This table holds calculated minimum direct gaps for 9 crystals that contain magnesium. The calculations used LDA and were run in FLEUR. The geometries come from a prior relaxation carried out with r2SCAN. I did not calculate the mean atomic mass. It comes directly from the chemical formula.

```
crystal	structure	mean atomic mass (u)	minimum direct gap (eV)
BaMg2Bi2	P-3m1	120.78	0.4
Mg3Sb2	Pn-3m	63.29	0.4
Mg3As2	P-3m1	44.55	0.9
MgMoN2	P6_3/mmc	37.07	1.6
MgZnO2	R-3m	30.42	3.0
Mg3P2	P-3m1	26.97	1.7
Mg2NCl	R-3m	24.52	2.4
MgO	CsCl type	20.15	3.6
MgH2	Pa-3	8.77	3.1
```

Crystals with a larger minimum direct gap mostly have a lower mean atomic mass. The tendency does not hold for MgZnO2 and Mg3P2. With 3.0 eV against 1.7 eV, MgZnO2 has the larger minimum direct gap, but its mean atomic mass, 30.42 u, is higher than that of Mg3P2, 26.97 u.